The maximum gap near the Fermi level and maximum atomic spin moment of 6 point defects in crystals that contain gallium are listed in the table below. All values were calculated with PBE in GPAW 26.7.0. The crystal structures had previously been relaxed with r2SCAN.

\begin{tabular}{lrrrr}
\hline
crystal & crystal structure & defect & max. gap near the Fermi level (eV) & max. spin moment of an atom (μB) \\
\hline
GaN & wurtzite & Fe-doped, cell of 48 atoms & 1.2 & 3.7 \\
Al2GaF9 & Cmmm & O-doped, cell of 24 atoms & 3.7 & 0.5 \\
InGaZnO4 & R3m & Ga vacancy, cell of 27 atoms & 1.5 & 0.3 \\
Al2GaInN4 & I-4 & Ga vacancy, cell of 39 atoms & 1.4 & 0.2 \\
Ga6Se5S & – & As-doped, sheet, cell of 36 atoms & 1.4 & 0.2 \\
Sc2GaIn2N5 & Cm & C-doped, cell of 30 atoms & 1.4 & 0.1 \\
\hline
\end{tabular}

The largest maximum gap near the Fermi level in the table is found for O-doped Al2GaF9 (3.7 eV), and the smallest maximum gap near the Fermi level for Fe-doped GaN (1.2 eV). Within this set, the maximum gap near the Fermi level cannot be inferred from the maximum atomic spin moment, as no clear trend connects the two.